### Computed volume per atom and formation energy across crystals that contain sulfur

Using VASP 6.6.1 with PBEsol, the volume per atom and formation energy were calculated for 14 crystals that contain sulfur, and the table below gives the values. No calculation is needed for the mean atomic mass, which is given by the formula.

```
crystal,structure,mean atomic mass (u),volume per atom (Å³),formation energy (eV/atom)
SnPbSeS,I-4m2,109.2,26.13,-0.49
Hg7Se3S4,R3m,126.4,26.99,-0.18
CdSn2PbS4,P4/mmm,85.7,23.22,-0.47
Y2MoGeS8,I-4m2,50.2,24.24,-1.02
WS2,P2_1/c,82.7,16.77,-0.59
Zr2HfS6,Immm,61.5,19.61,-1.33
CdHg4Te4S,Cm,145.7,32.52,-0.18
Ga3InTe2S4,Cm,70.7,26.57,-0.54
MgZn4CdS6,C2,49.2,20.63,-0.87
Zn3CdSe2S2,Pm,66.3,22.14,-0.68
SrBi2S6,P-31m,77.5,27.32,-0.29
WSiS5,I4mm,53.2,28.64,0.13
GeSn4S5,I4/mmm,70.8,22.86,-0.40
Cd3Hg2Se3S2,R3m,103.9,27.13,-0.41
```

A tendency can be seen for the volume per atom to be larger in crystals whose formation energy is higher. Against this trend, GeSn4S5 has a higher formation energy than Ga3InTe2S4 (-0.40 eV/atom and -0.54 eV/atom), but a volume per atom that is smaller, 22.86 Å³ as opposed to 26.57 Å³. At one end of the range lies CdHg4Te4S, with a volume per atom of 32.52 Å³. At the other lies WS2, with 16.77 Å³. A mean volume per atom of 28.88 Å³ is found for the 3 crystals that contain mercury, compared with 23.47 Å³ for the others.